The table below lists the Poisson's ratio, bulk modulus and elastic constant C33 of 19 crystals that contain niobium, calculated with PBE in CP2K.

| crystal | structure | Poisson's ratio | bulk modulus (GPa) | C33 (GPa) |
|---|---|---|---|---|
| NbCrCN | P3m1 | 0.2355 | 315.8 | 763.4 |
| NbN | WC type | 0.2247 | 311.3 | 755.2 |
| HfNbN2 | P-6m2 | 0.2405 | 271.0 | 709.9 |
| NbRe2 | I4/mmm | 0.3106 | 293.0 | 446.4 |
| NbW2 | I4/mmm | 0.3046 | 256.8 | 424.1 |
| NbAlC2 | P4/mmm | 0.2414 | 250.3 | 412.9 |
| NbAs | NiAs type | 0.2551 | 154.6 | 313.7 |
| TiNbRu2 | P4/mmm | 0.3353 | 225.2 | 309.9 |
| NbSiC2 | P-4m2 | 0.3749 | 188.7 | 307.8 |
| Nb3V3As2 | R32 | 0.2912 | 181.4 | 291.1 |
| Nb3W | P4/mmm | 0.4101 | 200.8 | 287.0 |
| NbSeF2 | P4/mmm | 0.3098 | 91.0 | 281.6 |
| NbP | I4_1md | 0.2582 | 186.4 | 260.6 |
| NbCuO3 | R-3c | 0.3934 | 205.5 | 258.6 |
| NbTeF2 | P4/mmm | 0.3160 | 81.8 | 235.6 |
| YNbGe2O8 | I-4 | 0.3323 | 179.9 | 232.4 |
| LiNbO3 | R3c | 0.2743 | 98.1 | 199.3 |
| NaLiTaNbO6 | R3 | 0.2549 | 89.2 | 181.1 |
| NbTe4 | P4/mcc | 0.2499 | 32.1 | 80.0 |

A crystal with a higher elastic constant C33 usually also has a higher bulk modulus, with some exceptions. The comparison of NbAs with NbCuO3 departs from the trend: the elastic constant C33 is 313.7 GPa for NbAs and 258.6 GPa for NbCuO3, but the bulk modulus is 154.6 GPa and 205.5 GPa, so NbAs has the lower value. The highest elastic constant C33 in the table belongs to NbCrCN (763.4 GPa), the lowest to NbTe4 (80.0 GPa).